Calculated volume per atom and bulk modulus for 9 crystals of four elements. Method PET-MAD-S 1.6, program UPET.

```
crystal      structure  volume per atom (Å³)  bulk modulus (GPa)
Na2Mg2SbAs        Pmma                25.000                  29
MgCu2PbTe4         I-4                31.001                  42
Zn3CdSeS3           Cm                21.755                  67
Ti2NbWO8          Imm2                11.005                 229
HfMoSiC            R3m                14.088                 194
MgZnHgTe3         P3m1                32.525                  40
Al3GaSb2As2       Pmm2                26.023                  58
GaIn2Sb2As        C2/m                24.874                  55
ZnCd2HgSe4          Pc                27.389                  50
```

MgZnHgTe3 has the largest volume per atom in the table, 32.525 Å³. Ti2NbWO8 has the smallest, 11.005 Å³. Where the bulk modulus is higher, the volume per atom is mostly smaller.

MgCu2PbTe4 vs Na2Mg2SbAs: the bulk modulus of MgCu2PbTe4 is higher (42 GPa vs 29 GPa), its volume per atom larger (31.001 Å³ vs 25.000 Å³). Contrary to the trend. Crystals that contain magnesium: 3, mean volume per atom 29.509 Å³. All others: mean 20.856 Å³.